This table contains 10 films with (100) faces. Their surface energy and mean nearest-neighbour distance were computed with PET-OMAD-S+D3(BJ) in UPET.

| crystal | crystal structure | film | surface energy (J/m²) | mean nearest-neighbour distance (Å) |
|---|---|---|---|---|
| AlB2N3(100) | I-4m2 | 8.1 Å | 2.58 | 1.581 |
| SnSiO4(100) | Pmn2_1 | 4.4 Å | 2.12 | 1.739 |
| HfO2(100) | Pca2_1 | 7.8 Å | 1.91 | 1.995 |
| AlGa2P3(100) | I-4m2 | 7.7 Å | 1.22 | 2.320 |
| Al2GaP3(100) | Imm2 | 7.7 Å | 1.26 | 2.322 |
| Zn3Se2S(100) | Cmc2_1 | 11.7 Å | 0.64 | 2.326 |
| KAuCl4(100) | I4/mcm | 3.5 Å | 0.21 | 2.420 |
| Al3Sb2P(100) | Imm2 | 10.5 Å | 0.93 | 2.436 |
| Sc2GeTe2Se2(100) | Imm2 | 5.6 Å | 0.50 | 2.603 |
| NaZnAs(100) | P4/nmm | 6.2 Å | 0.92 | 2.607 |

A higher surface energy is in general accompanied by a smaller mean nearest-neighbour distance. An exception is formed by NaZnAs(100) and KAuCl4(100): NaZnAs(100) has the higher surface energy (0.92 J/m² against 0.21 J/m²), yet its mean nearest-neighbour distance is larger (2.607 Å against 2.420 Å). A similar exception is presented by Al3Sb2P(100) in comparison with Zn3Se2S(100). Although a higher surface energy is computed for Al3Sb2P(100) (0.93 J/m², against 0.64 J/m² for Zn3Se2S(100)), a mean nearest-neighbour distance of 2.436 Å is obtained, which is larger than the value of 2.326 Å for Zn3Se2S(100).